Gap between filled and empty levels and defect formation energy in point defects in crystals that contain lead

Calculations with PBEsol, performed in GPAW 26.7.0, provide the gap between filled and empty levels and defect formation energy of 9 point defects in crystals that contain lead, which are shown in the table.

| crystal | crystal structure | defect | gap between filled and empty levels (eV) | defect formation energy (eV) |
|---|---|---|---|---|
| SnPb3TeSe2S | Pmmm | Pb-on-S antisite, cell of 32 atoms | 0.000 | 2.59 |
| BaSn2PbO6 | Amm2 | Pb-on-Sn antisite, cell of 30 atoms | 1.032 | 2.82 |
| Si14GePb | P-42m | Cu interstitial, cell of 33 atoms | 0.000 | 1.17 |
| ZrHfPb2O6 | R3m | H interstitial, cell of 31 atoms | 0.112 | 2.32 |
| Pb5TeSe4 | R-3m | Se-on-Pb antisite (site 1 of 3), cell of 30 atoms | 0.120 | 1.97 |
| PbGeO3 | C2/m | H interstitial, cell of 31 atoms | 0.000 | −0.02 |
| ZrTi2Pb3O9 | Pm | Zr-on-Pb antisite (4-fold site), cell of 30 atoms | 0.000 | −2.55 |
| Pb2SeS | P3m1 | Se-on-S antisite, cell of 36 atoms | 0.968 | −0.02 |
| CdPb3Te2Se2 | R-3m | Pb-on-Cd antisite, cell of 32 atoms | 0.178 | −0.06 |

For the crystals listed, the gap between filled and empty levels and the defect formation energy appear to vary independently of each other. Defect energies here refer to neutral defects and to atoms exchanged with the pure elements.